## Comparing volume per atom and lattice parameter c across crystals with the wurtzite structure

Here, 8 crystals with the wurtzite structure are listed with their volume per atom and lattice parameter c. Each value was computed with PET-OMAD-S in UPET.

```
crystal,volume per atom (Å³),c (Å)
AlN,10.466,4.9854
AlAs,22.892,6.5868
AlP,20.481,6.3415
GaSb,28.496,7.0980
AlSb,29.118,7.1395
InAs,28.274,7.0669
HgTe,34.608,7.5629
GeSe,26.766,5.6117
```

Among these crystals, the lattice parameter c is largest for HgTe, with 7.5629 Å. It is smallest for AlN, with 4.9854 Å. Most crystals with a larger lattice parameter c also show a larger volume per atom. This does not have to hold for every pair. One exception can be seen when AlAs is compared with GeSe. AlAs has the larger lattice parameter c, 6.5868 Å against 5.6117 Å. But its volume per atom is smaller, 22.892 Å³ against 26.766 Å³. The series AlN 4.9854 Å, AlP 6.3415 Å, AlAs 6.5868 Å, AlSb 7.1395 Å follows one group of the periodic table downward. The lattice parameter c becomes larger at every step.